**Crystals of space group P3m1: volumes per atom**

The table lists volumes per atom for 13 crystals of space group P3m1, calculated with r2SCAN in GPAW. Mean atomic masses are listed for reference. They follow from the formula alone.

| crystal | mean atomic mass (u) | volume per atom (Å³) |
|---|---|---|
| Si7SnC8 | 25.71 | 11.049 |
| HfTi2SiC4 | 43.79 | 13.065 |
| MgCd3Cu2O6 | 48.72 | 13.516 |
| Nb3VSiC3 | 49.22 | 11.980 |
| AlGaInP3 | 50.74 | 22.196 |
| Al2GaAs2P | 50.75 | 22.115 |
| ZrNb3Al2C2 | 55.99 | 15.131 |
| GaAlAs2 | 61.64 | 22.927 |
| SiGe5 | 65.21 | 22.370 |
| Al2Ga3InAs6 | 68.96 | 23.776 |
| ZnTe | 96.49 | 28.258 |
| Ni4Pt3SiGe3 | 96.91 | 14.259 |
| Zr2HfPb3Se9 | 112.89 | 29.876 |

The volume per atom and the mean atomic mass tend to rise together: a larger volume per atom usually comes with a higher mean atomic mass. Compare GaAlAs2 with Ni4Pt3SiGe3. With 22.927 Å³, GaAlAs2 has a larger volume per atom than Ni4Pt3SiGe3 (14.259 Å³), and still its mean atomic mass of 61.64 u is lower than that of Ni4Pt3SiGe3, which is 96.91 u. Likewise, AlGaInP3 has a larger volume per atom than ZrNb3Al2C2 (22.196 Å³ and 15.131 Å³), but the mean atomic mass of AlGaInP3 is lower, at 50.74 u for AlGaInP3 against 55.99 u for ZrNb3Al2C2. Of all entries, Zr2HfPb3Se9 has the largest volume per atom (29.876 Å³) and Si7SnC8 the smallest volume per atom (11.049 Å³). A mean volume per atom of 12.806 Å³ holds for the 4 crystals that contain carbon, compared with 22.144 Å³ for the others.